Table of calculated maximum shift of a host atom and defect formation energy for nitrogen vacancies in crystals that contain nitrogen

Calculations with r2SCAN, carried out in VASP 6.6.1, provided the maximum shift of a host atom and defect formation energy of the 13 nitrogen vacancies in crystals that contain nitrogen given in the table.

```
crystal    crystal structure                                               defect  max. shift of a host atom (Å)  defect formation energy (eV)
TaNb3N4                   Cm  N vacancy (next to 4 Nb and 2 Ta), cell of 23 atoms                          0.022                         4.948
ScAlN2                  R-3m           N vacancy (next to 6 Sc), cell of 31 atoms                          0.043                         4.721
Y2ScAlN4                 R3m            N vacancy (next to 6 Y), cell of 31 atoms                          0.061                         4.388
Sc7AlN8                 P2/m            N vacancy (site 1 of 4), cell of 31 atoms                          0.074                         4.246
ZrHf3C2N2               Pmm2           N vacancy (next to 6 Hf), cell of 31 atoms                          0.092                         4.065
Al2PN                    R3m                          N vacancy, cell of 27 atoms                          0.481                         4.021
Si5Ge7N16                 P1          N vacancy (site 14 of 16), cell of 27 atoms                          0.263                         3.958
AlIn2N3                 P3m1            N vacancy (site 6 of 6), cell of 35 atoms                          0.387                         3.944
Zr2HfTiN4               Pmm2            N vacancy (site 1 of 4), cell of 31 atoms                          0.078                         3.611
LiH2N                    I-4                          N vacancy, cell of 31 atoms                          1.265                         3.374
YBe2BrN2               P-6m2                          N vacancy, cell of 23 atoms                          0.422                         3.271
Sn3N4                  Fd-3m                          N vacancy, cell of 27 atoms                          0.140                         1.942
GaIn3AsN3               P3m1  N vacancy (next to 3 Ga and 1 In), cell of 31 atoms                          0.447                         1.799
```

With 4.948 eV, the N vacancy in TaNb3N4 has the highest defect formation energy of all crystals in the table, whereas the defect formation energy of the N vacancy in GaIn3AsN3 is lowest, at 1.799 eV. Where the maximum shift of a host atom is larger, the defect formation energy is mostly lower. An exception to this trend is the N vacancy in Al2PN: its maximum shift of a host atom is larger than that of the N vacancy in Sn3N4 (0.481 Å vs 0.140 Å), yet its defect formation energy is higher (4.021 eV vs 1.942 eV). When the crystals are divided according to whether they contain scandium, the mean defect formation energy is 4.452 eV for the 3 that do and 3.493 eV for those that do not. Defect energies are reported for neutral defects, with atoms exchanged with the pure elements.